Below, 9 crystals of two elements with their density of states near the Fermi level, Fermi velocity and maximum atomic spin moment, each value calculated at the LDA level in GPAW 26.7.0. The structures had been relaxed with PBEsol beforehand.

```
crystal	structure	DOS within 0.2 eV of the Fermi level (states/eV per atom)	mean Fermi velocity (×10⁵ m/s)	max. spin moment of an atom (μB)
HfCo3	Cu3Au type	1.527	2.3	0.366
MnSb	NiAs type	1.016	2.5	2.563
HfV	WC type	1.570	2.2	0.776
MnFe2	CdI2 type	1.627	2.9	0.001
Co2Cu	CdI2 type	0.874	3.3	1.548
Fe2Ni	CdI2 type	1.365	2.4	2.228
Co2Pd	CdI2 type	0.863	3.8	1.736
Ni2Pt	P-3m1	1.655	2.8	0.707
CoAg	Cmmm	1.268	2.9	1.678
```

Maximum atomic spin moment ranges from 0.001 μB for MnFe2 to 2.563 μB for MnSb. There is an inverse tendency between density of states near the Fermi level and maximum atomic spin moment. Where the density of states near the Fermi level is higher, the maximum atomic spin moment is mostly smaller. The tendency breaks for Fe2Ni and Co2Cu. Although the density of states near the Fermi level of Fe2Ni (1.365 states/eV per atom) is higher than that of Co2Cu (0.874 states/eV per atom), the maximum atomic spin moment of Fe2Ni (2.228 μB) is larger than that of Co2Cu (1.548 μB). MnSb and Co2Pd are another exception: MnSb has the higher density of states near the Fermi level (1.016 states/eV per atom against 0.863 states/eV per atom), yet its maximum atomic spin moment is larger (2.563 μB against 1.736 μB).